## Minimum direct gaps, crystals that contain calcium

Calculated minimum direct gaps for 12 crystals that contain calcium. Method HSE06@PBE, program GPAW. Crystal structures were relaxed with PBE before these calculations. Note on mean atomic mass: derived from the formula only.

```
crystal	structure	mean atomic mass (u)	minimum direct gap (eV)
CaF2	Pnma	26.0	9.614
CaLiF3	cubic perovskite	20.8	9.130
CaAs2O6	P-31m	31.8	5.321
SrCaZr2O6	Cmmm	40.6	5.267
Ca2ZnO3	Immm	32.3	4.368
NaCa2Nb3O10	P4/mmm	33.9	4.032
Ca2MgZn3O6	R3	33.0	3.328
CaMgPI	R3m	55.6	3.146
CaZn3Se4	Amm2	69.0	2.169
CaMg2Sb2	P-3m1	66.4	1.980
CaPbS2	P4/mmm	77.8	1.169
Ca3BiP	P-6m2	72.0	0.625
```

In most rows a larger minimum direct gap goes with a lower mean atomic mass. Exception: SrCaZr2O6 has the larger minimum direct gap (5.267 eV vs 3.328 eV for Ca2MgZn3O6), but its mean atomic mass is higher (40.6 u vs 33.0 u). Range of minimum direct gap: from 0.625 eV for Ca3BiP to 9.614 eV for CaF2.